Below are 9 crystals that contain silicon with their mean nearest-neighbour distance and band gap, all calculated with r2SCAN+D3(BJ) using the unnamed code.

\begin{tabular}{lrrr}
\hline
crystal & structure & mean nearest-neighbour distance (Å) & band gap (eV) \\
\hline
HfSiO4 & I4\_1/amd & 1.70 & 6.0 \\
Li2SiF6 & P321 & 1.75 & 9.7 \\
Li6Si2SnF18 & P3 & 1.81 & 7.1 \\
Li6SiSn2F18 & P3 & 1.88 & 6.7 \\
Si2GeSn3N8 & Cm & 1.91 & 1.7 \\
SiS2 & CdI2 type & 2.30 & 1.7 \\
ZrSi3S8 & P2/m & 2.35 & 0.0 \\
ZrSi3S8 & C2/m & 2.35 & 0.5 \\
ZrSiS4 & P2/m & 2.38 & 0.0 \\
\hline
\end{tabular}

The mean nearest-neighbour distance ranges from 1.70 Å for HfSiO4 to 2.38 Å for ZrSiS4. Crystals with a larger mean nearest-neighbour distance mostly have a smaller band gap. The tendency does not hold for Li6Si2SnF18 against HfSiO4. With a mean nearest-neighbour distance of 1.81 Å against 1.70 Å, Li6Si2SnF18 still has a band gap of 7.1 eV, which is larger than the 6.0 eV of HfSiO4.